### Density, volume per atom and density of states near the Fermi level of crystals of three elements

This table covers 18 crystals of three elements. It gives their density, volume per atom and density of states near the Fermi level, calculated with LDA. The program was CP2K. The mean atomic mass is not a calculated result. It follows from the formula.

| crystal | structure | density (g/cm³) | volume per atom (Å³) | DOS within 0.2 eV of the Fermi level (states/eV per atom) | mean atomic mass (u) |
|---|---|---|---|---|---|
| Mg2Cu3O5 | Imm2 | 4.73 | 11.204 | 0.72 | 31.92 |
| AlNiCu | Imma | 6.95 | 11.876 | 0.48 | 49.74 |
| B2TeC | P3m1 | 5.50 | 12.168 | 0.16 | 40.31 |
| Ga2PN | P-3m1 | 6.02 | 12.721 | 0.31 | 46.11 |
| Ti2Si3Ge | C2 | 5.02 | 13.931 | 0.36 | 42.10 |
| GaMoAs | I4mm | 9.10 | 14.631 | 0.23 | 80.20 |
| ZnGaCu | Pmmm | 7.25 | 15.168 | 0.28 | 66.22 |
| Ti2SeS | Pmc2_1 | 5.56 | 15.433 | 0.53 | 51.69 |
| Fe2SeS | P4mm | 5.68 | 16.269 | 0.61 | 55.68 |
| GePb5C4 | R3m | 10.00 | 19.207 | 0.15 | 115.67 |
| MnFeTe2 | P-4m2 | 7.30 | 20.820 | 0.49 | 91.50 |
| Na6SeC | P-6m2 | 2.24 | 21.166 | 0.17 | 28.62 |
| Ge5Sn2C | R3m | 5.95 | 21.384 | 0.08 | 76.57 |
| CuBiS2 | R3m | 6.36 | 21.989 | 0.48 | 84.16 |
| YGaTl | P-62m | 9.06 | 22.178 | 0.64 | 121.00 |
| Si3GeSn | R3m | 4.08 | 22.414 | 0.06 | 55.12 |
| Ga2TeSe2 | R3m | 6.23 | 22.649 | 0.29 | 85.00 |
| Ga2Ge2Te5 | P-3m1 | 6.59 | 25.834 | 0.36 | 102.52 |

Of all entries, Mg2Cu3O5 has the highest density of states near the Fermi level: 0.72 states/eV per atom. At the other end is Si3GeSn, with 0.06 states/eV per atom. In this table the volume per atom and the density of states near the Fermi level show no clear relation.